**Poisson's ratio, transverse speed of sound, elastic constant C12 and volume per atom of crystals that contain hafnium**

Listed below are 10 crystals that contain hafnium together with their Poisson's ratio, transverse speed of sound, elastic constant C12 and volume per atom. The values come from SevenNet-0 calculations performed in SevenNet.

```
crystal                Poisson's ratio  transverse speed of sound (km/s)  C12 (GPa)  volume per atom (Å³)
HfTi4N4 (I4/m)                   0.293                               4.0        140                11.070
Hf2Cu3 (P4/nmm)                  0.407                               1.6        129                15.954
Sr2HfTiO6 (P4/m)                 0.251                               3.9         89                13.141
HfCdN2 (P3m1)                    0.350                               2.2        117                13.811
HfNbIr6 (Fm-3m)                  0.405                               1.8        254                15.330
HfPtBi (I4mm)                    0.389                               1.3         97                23.101
HfCoSi (half-Heusler)            0.348                               2.5        118                16.046
HfO2 (rutile)                    0.293                               3.2        164                12.718
Hf3AlC (Pm-3m)                   0.344                               2.1         75                18.071
Zr4Hf2CN5 (P3m1)                 0.319                               3.4        183                12.241
```

Taken as a whole, the entries with a higher transverse speed of sound show a lower Poisson's ratio in most cases. One departure concerns HfTi4N4 and Sr2HfTiO6. The transverse speed of sound is 4.0 km/s for HfTi4N4 and 3.9 km/s for Sr2HfTiO6, while the Poisson's ratio is 0.293 and 0.251 respectively, so the Poisson's ratio of HfTi4N4 is higher despite the higher transverse speed of sound. Of all entries, Hf2Cu3 shows the highest Poisson's ratio (0.407). At the other end stands Sr2HfTiO6, with 0.251.